# Minimum optical phonon frequency, mean nearest-neighbour distance and shear modulus computed for crystals of space group P-1

The table lists the minimum optical phonon frequency, mean nearest-neighbour distance and shear modulus of 8 crystals of space group P-1, calculated with SevenNet-l3i5 in SevenNet.

```
crystal     min. optical phonon at Γ (cm⁻¹)  mean nearest-neighbour distance (Å)  shear modulus (GPa)
La2FeSiO6                                52                                1.965                 36.5
LiNbH3O                                  19                                1.893                 23.1
Li2BiAsF12                               53                                1.919                 13.0
NaSb3H2O9                                45                                1.673                 16.5
V2ZnP4O14                               -65                                1.597                 27.2
La2MnSiO6                                80                                1.976                 44.5
Zr7P4O8                                 -94                                2.212                 42.6
ScTaO4                                  105                                1.993                 80.4
```

The mean nearest-neighbour distance is largest for Zr7P4O8, at 2.212 Å, and smallest for V2ZnP4O14, at 1.597 Å. The mean nearest-neighbour distance and the shear modulus tend to rise together: a larger mean nearest-neighbour distance usually comes with a higher shear modulus. Li2BiAsF12 and V2ZnP4O14 go against this tendency. Li2BiAsF12 has the larger mean nearest-neighbour distance (1.919 Å against 1.597 Å), yet its shear modulus is lower: 13.0 GPa against 27.2 GPa. La2MnSiO6 and ScTaO4 share almost the same mean nearest-neighbour distance (1.976 Å and 1.993 Å). The shear modulus still differs clearly, 44.5 GPa for La2MnSiO6 against 80.4 GPa for ScTaO4. A negative frequency in the table stands for an imaginary frequency. It means that the structure is not stable in this form.